Crystals that contain niobium: calculated density of states near the Fermi level, mean nearest-neighbour distance and formation energy

The following table gives the density of states near the Fermi level, mean nearest-neighbour distance and formation energy for 13 crystals that contain niobium. These values come from PBEsol calculations carried out in VASP.

```json
[
  {"crystal": "Sr2TiNbO6", "structure": "P4/mmm", "DOS within 0.2 eV of the Fermi level (states/eV per atom)": 0.19, "mean nearest-neighbour distance (Å)": 2.124, "formation energy (eV/atom)": -3.15},
  {"crystal": "TiNbO4", "structure": "Cmmm", "DOS within 0.2 eV of the Fermi level (states/eV per atom)": 0.57, "mean nearest-neighbour distance (Å)": 1.982, "formation energy (eV/atom)": -2.91},
  {"crystal": "HfNbSn2O6", "structure": "Fm-3m", "DOS within 0.2 eV of the Fermi level (states/eV per atom)": 0.43, "mean nearest-neighbour distance (Å)": 2.178, "formation energy (eV/atom)": -2.25},
  {"crystal": "NbPb2SbO6", "structure": "P4/mmm", "DOS within 0.2 eV of the Fermi level (states/eV per atom)": 0.22, "mean nearest-neighbour distance (Å)": 2.199, "formation energy (eV/atom)": -1.65},
  {"crystal": "Zr2NbCN2", "structure": "Immm", "DOS within 0.2 eV of the Fermi level (states/eV per atom)": 0.33, "mean nearest-neighbour distance (Å)": 2.247, "formation energy (eV/atom)": -1.46},
  {"crystal": "Nb3CN2", "structure": "P-3m1", "DOS within 0.2 eV of the Fermi level (states/eV per atom)": 0.45, "mean nearest-neighbour distance (Å)": 2.190, "formation energy (eV/atom)": -1.03},
  {"crystal": "Hf4NbC5", "structure": "I4/mmm", "DOS within 0.2 eV of the Fermi level (states/eV per atom)": 0.21, "mean nearest-neighbour distance (Å)": 2.262, "formation energy (eV/atom)": -0.96},
  {"crystal": "HfTaNbC3", "structure": "Imm2", "DOS within 0.2 eV of the Fermi level (states/eV per atom)": 0.29, "mean nearest-neighbour distance (Å)": 2.235, "formation energy (eV/atom)": -0.80},
  {"crystal": "NbRuN2", "structure": "Pmm2", "DOS within 0.2 eV of the Fermi level (states/eV per atom)": 0.50, "mean nearest-neighbour distance (Å)": 2.123, "formation energy (eV/atom)": -0.43},
  {"crystal": "NbRh", "structure": "Pmma", "DOS within 0.2 eV of the Fermi level (states/eV per atom)": 1.02, "mean nearest-neighbour distance (Å)": 2.720, "formation energy (eV/atom)": -0.40},
  {"crystal": "TaNb4Ru5", "structure": "P2/m", "DOS within 0.2 eV of the Fermi level (states/eV per atom)": 0.66, "mean nearest-neighbour distance (Å)": 2.627, "formation energy (eV/atom)": -0.26},
  {"crystal": "NbAl2", "structure": "I4/mmm", "DOS within 0.2 eV of the Fermi level (states/eV per atom)": 0.73, "mean nearest-neighbour distance (Å)": 2.734, "formation energy (eV/atom)": -0.12},
  {"crystal": "NbW4", "structure": "Fmmm", "DOS within 0.2 eV of the Fermi level (states/eV per atom)": 0.41, "mean nearest-neighbour distance (Å)": 2.727, "formation energy (eV/atom)": -0.04}
]
```

Values of the mean nearest-neighbour distance lie between 1.982 Å, for TiNbO4, and 2.734 Å, for NbAl2. The mean nearest-neighbour distance mostly increases together with the formation energy. NbRuN2 departs from this trend. Its formation energy is higher than that of NbPb2SbO6 (-0.43 eV/atom against -1.65 eV/atom), yet its mean nearest-neighbour distance is smaller (2.123 Å against 2.199 Å).